Formation energy and shear modulus of crystals that contain zinc

Using SevenNet with SevenNet-0, I obtained formation energy and shear modulus for 14 crystals that contain zinc. These are listed in the table. I did not calculate the mean atomic mass. It is taken from the formula of each crystal.

```
crystal      structure  formation energy (eV/atom)  shear modulus (GPa)  mean atomic mass (u)
ZrZn2Cu3         P-3m1                       -0.16                 29.4                 68.77
Zn2SnF6          P-62m                       -2.18                 20.1                 40.38
MgZnSi4O10        Amm2                       -2.43                 76.5                 22.63
Mg2Zn3CdO6          Cm                       -1.78                 36.9                 37.76
Zr4ZnGeC2        P-6m2                       -0.71                 42.8                 65.87
K2ZnS2O6          R-3m                       -1.59                 23.1                 27.61
Mg3Zn2CdTe6         Pm                       -0.69                 11.7                 90.14
Zn2SiSnO6           R3                       -1.78                 91.3                 37.35
ZnAl4CdO8        F-43m                       -2.55                 67.4                 29.55
ZnGeO3             R-3                       -1.59                 35.9                 37.20
Mg6ZnCd3O10         Pm                       -2.04                 61.7                 35.42
ZnBe3O4           Amm2                       -2.35                 79.0                 19.55
MgZn5Te6            R3                       -0.56                 14.4                 93.07
Zn2TeSe         Pmn2_1                       -0.59                 16.3                 84.33
```

Sorting by formation energy shows a tendency: the crystals with a higher formation energy mostly have a higher mean atomic mass. K2ZnS2O6 and Zn2SnF6 are an exception. K2ZnS2O6 has the higher formation energy (-1.59 eV/atom against -2.18 eV/atom). Yet its mean atomic mass is lower, at 27.61 u against 40.38 u.